**Surface energy, mean nearest-neighbour distance and band gap of films that contain zinc**

The following table gathers the surface energy, mean nearest-neighbour distance and band gap of 15 films that contain zinc. All values come from calculations with r2SCAN, carried out in VASP.

| crystal | crystal structure | film | surface energy (J/m²) | mean nearest-neighbour distance (Å) | band gap (eV) |
|---|---|---|---|---|---|
| ScZn(110) | CsCl type | 9.3 Å | 1.48 | 2.8634 | 0.000 |
| MgZn2(001) | C2/c | 7.2 Å | 0.53 | 2.7323 | 0.000 |
| Zn5HgTe6(010) | Cm | 19.5 Å | 0.31 | 2.6401 | 1.545 |
| KZnP(11-20) | P6_3/mmc | 4.0 Å | 0.53 | 2.5442 | 1.778 |
| ZnIn2Se4(101) | I-42m | 5.1 Å | 0.38 | 2.5253 | 1.696 |
| ZnAl4Ni(100) | I422 | 12.1 Å | 1.22 | 2.4354 | 0.000 |
| ZnHgSe2(11-20) | P3m1 | 4.1 Å | 0.18 | 2.4294 | 2.317 |
| ZnNi(110) | P4/mmm | 3.8 Å | 1.78 | 2.4293 | 0.000 |
| ZnHgSeS(11-20) | R3m | 6.0 Å | 0.26 | 2.3876 | 1.725 |
| Zn2CdSeS2(11-20) | P3m1 | 7.9 Å | 0.34 | 2.3482 | 2.359 |
| Sr4MgZnN4(100) | Cmmm | 10.8 Å | 0.54 | 2.1647 | 0.516 |
| ZnF2(110) | rutile | 6.8 Å | 0.54 | 1.9667 | 4.005 |
| ZnO(10-10) | wurtzite | 5.6 Å | 1.04 | 1.8770 | 1.663 |
| ZnGeN2(11-20) | R3m | 8.0 Å | 1.35 | 1.8461 | 0.592 |
| ZnSiN2(11-20) | P3m1 | 7.6 Å | 1.21 | 1.7596 | 1.406 |

The table suggests that the surface energy generally runs against the band gap: crystals whose band gap is larger mostly have a surface energy that is lower. ZnF2(110) is one case that doesn't fit. Its band gap of 4.005 eV is larger than the 1.545 eV of Zn5HgTe6(010). Its surface energy of 0.54 J/m² is higher than the 0.31 J/m² of Zn5HgTe6(010).